The table below lists the density and effective hole mass of 7 crystals that contain oxygen, all calculated at the PBE level with the unnamed plane-wave code.

| crystal | structure | density (g/cm³) | hole mass (mₑ) |
|---|---|---|---|
| ScAlO3 | R-3c | 4.108 | 0.9 |
| Al3Ga2CuO8 | P1 | 4.739 | 5.7 |
| InPO3 | R32 | 5.217 | 1.2 |
| Na2Ta2S3O3 | R3 | 5.472 | 0.8 |
| Zr2Sn3O10 | Cmmm | 6.031 | 1.8 |
| LaAl2BiO6 | P-3m1 | 6.120 | 2.0 |
| ScBiO3 | R32 | 6.990 | 0.8 |

The extremes of density are found in ScBiO3 (6.990 g/cm³) and ScAlO3 (4.108 g/cm³). One looks in vain here for a systematic link between the effective hole mass and the density. If one separates the 3 crystals that contain aluminium from the others, the mean density is 4.989 g/cm³ in the first group and 5.928 g/cm³ in the second.

These results do not show that all of the crystals can be made. Some of them have so far been described only on paper.